**Work function and density of states near the Fermi level of films that contain germanium**

Using SIESTA with PBE, we obtained the work function and density of states near the Fermi level of 13 films that contain germanium, listed in the table below. The crystal structures had been relaxed with LDA before these calculations.

```
crystal          crystal structure                     film  work function (eV)  DOS within 0.2 eV of the Fermi level (states/eV per atom)
Ti2Ni2SiGe(100)             Pmn2_1                    5.5 Å                4.21                                                        1.2
TiSiGe(010)                   Fdd2                    6.4 Å                3.74                                                        0.9
NbMnGe(10-10)                P-62m                    5.5 Å                3.82                                                        0.9
W3Si4Ge2(010)                 C2/m                    6.8 Å                4.21                                                        0.7
TiGe2(100)                    Fddd                    3.7 Å                3.80                                                        0.7
Hf10Si3Ge2(101)                  –  10 Å, Ge at the surface                3.15                                                        0.6
NiPdSiGe(010)               Pmn2_1                    5.5 Å                4.58                                                        0.6
PtW3Si3Ge2(100)                  –  12 Å, Pt at the surface                4.22                                                        0.5
ZrTiSi3Ge(100)                  C2                    4.3 Å                3.83                                                        0.5
HfGe2(001)                    Cmcm                    9.3 Å                4.06                                                        0.4
TaGeC2(10-10)               P6_3mc                   11.3 Å                4.52                                                        0.3
Ge3C(11-20)                    R3m                    7.1 Å                4.17                                                        0.2
CaGe(001)                     Cmcm                   15.7 Å                2.91                                                        0.2
```

The work function is largest for NiPdSiGe(010) at 4.58 eV and smallest for CaGe(001) at 2.91 eV. Sorting the crystals by work function gives no recognizable pattern in the density of states near the Fermi level. A similar work function does not guarantee a similar density of states near the Fermi level. W3Si4Ge2(010) and Ge3C(11-20) have work functions of 4.21 eV and 4.17 eV but densities of states near the Fermi level of 0.7 states/eV per atom and 0.2 states/eV per atom.